Using r2SCAN in VASP 6.6.1, the effective electron mass, formation energy and band gap were calculated for 9 crystals that contain gold, and the results are tabulated below. These results say nothing about whether every crystal listed can be made, and some of them exist only on paper.

| crystal | electron mass (mₑ) | formation energy (eV/atom) | band gap (eV) |
|---|---|---|---|
| Rb2Au2ICl5 (P1) | 0.211 | -1.1666 | 0.644 |
| Cs3KAu4 (Im-3m) | 0.280 | -0.3359 | 0.592 |
| Cs2AgAuBr3Cl3 (Fmm2) | 0.314 | -1.2535 | 0.610 |
| Cs2AgAuBr6 (I4/mmm) | 0.322 | -1.1995 | 0.608 |
| AuIrS2 (R-3m) | 0.383 | -0.4422 | 1.264 |
| LaAuS2 (Pnnm) | 0.389 | -1.6208 | 1.932 |
| AlAuO2 (R-3m) | 0.569 | -2.1344 | 0.943 |
| ScInAu2S4 (P222_1) | 1.067 | -0.7948 | 1.379 |
| Sr2AgAuO4 (C2/m) | 1.309 | -1.7309 | 1.640 |

The largest effective electron mass belongs to Sr2AgAuO4 and the smallest effective electron mass to Rb2Au2ICl5. Where the effective electron mass is larger, the band gap is mostly larger too. Compare Cs2AgAuBr6 with Rb2Au2ICl5: the effective electron mass is 0.322 mₑ against 0.211 mₑ, so larger for Cs2AgAuBr6, while the band gap of Cs2AgAuBr6 is smaller, 0.608 eV against 0.644 eV. Crystals that contain caesium (3 in the table) average 0.305 mₑ in effective electron mass, and the rest 0.655 mₑ. AuIrS2 and LaAuS2 have nearly the same effective electron mass (0.383 mₑ and 0.389 mₑ) but clearly different band gap: 1.264 eV against 1.932 eV.